For 13 crystals of space group C2/m, net spin moments per atom were calculated with r2SCAN using VASP and are tabulated below. The structures used here were relaxed with PBE+U in advance. Unlike the other columns, the mean atomic mass is taken from the formula.

| crystal | mean atomic mass (u) | net moment per atom (μB) |
|---|---|---|
| Mn5Co2SbO12 | 35.32 | 1.200 |
| VMn3Cu4O8 | 37.37 | 0.875 |
| Mn6Ag3O13 | 39.15 | 0.864 |
| Mn2MoBiO8 | 45.23 | 0.583 |
| Li4Mn2Cu2O7 | 25.11 | 0.500 |
| Sr5V4MoO15 | 39.11 | 0.240 |
| Ca2V3O8 | 27.77 | 0.231 |
| V2NiAg2F14 | 33.80 | 0.210 |
| Ti3MnTl2O9 | 50.09 | 0.200 |
| Li4V3FeO8 | 22.78 | 0.187 |
| KZnCoF6 | 30.82 | 0.001 |
| CaVPbO5 | 47.28 | 0.000 |
| FePbBiO5 | 69.00 | 0.000 |

With mean atomic mass values of 39.15 u and 39.11 u, Mn6Ag3O13 and Sr5V4MoO15 are close, yet their net spin moment per atom differs clearly: 0.864 μB against 0.240 μB. The net spin moment per atom does not follow the mean atomic mass in any clear way here. Mean net spin moment per atom: 0.704 μB for the 6 crystals that contain manganese, 0.124 μB for the rest. Whether all of these crystals can be made does not follow from the calculations. Some are known only on paper.